# Films with (010) faces that contain germanium: calculated density of states near the Fermi level and surface energy

The table that follows reports the density of states near the Fermi level and surface energy of 18 films with (010) faces that contain germanium, each calculated with PBE in GPAW.

| crystal | crystal structure | film | DOS within 0.2 eV of the Fermi level (states/eV per atom) | surface energy (J/m²) |
|---|---|---|---|---|
| PtIrGe2(010) | Pmc2_1 | 12.6 Å | 0.233 | 1.61 |
| Pd2SiGe(010) | Pmc2_1 | 18.8 Å | 0.379 | 1.43 |
| CoNiGe2(010) | Pmc2_1 | 5.9 Å | 0.479 | 1.81 |
| TiGe2(010) | Fddd | 13.0 Å | 0.485 | 1.27 |
| W2MoSi4Ge2(010) | Imm2 | 4.9 Å | 0.492 | 2.04 |
| GeSn(010) | Fmmm | 10.9 Å | 0.510 | 0.40 |
| NiPtGe2(010) | P2_1/m | 5.5 Å | 0.558 | 1.23 |
| W2SiGe3(010) | Amm2 | 9.4 Å | 0.576 | 1.75 |
| NbWSi2Ge2(010) | Amm2 | 9.4 Å | 0.576 | 1.87 |
| W3Si4Ge2(010) | C2/m | 9.2 Å | 0.579 | 2.01 |
| TiNbSiGe(010) | Cm | 5.4 Å | 0.580 | 1.38 |
| CaLaCu4Ge4(010) | C2/m | 4.2 Å | 0.588 | 1.07 |
| ScGe(010) | Cmcm | 10.1 Å | 0.595 | 1.00 |
| WMoSi2Ge2(010) | Cm | 8.2 Å | 0.625 | 2.23 |
| TiNbGe2(010) | Cmmm | 9.5 Å | 0.697 | 1.03 |
| TiTaGe2(010) | Amm2 | 9.1 Å | 0.825 | 1.59 |
| BaScSiGe(010) | Amm2 | 6.4 Å | 1.126 | 0.95 |
| Ni2Ge(010) | Pnma | 3.8 Å | 1.157 | 1.53 |

Across these crystals, knowing the density of states near the Fermi level says little about the surface energy. Averaged over the 5 crystals that contain tungsten, the surface energy is 1.98 J/m², compared with 1.25 J/m² for the remaining ones.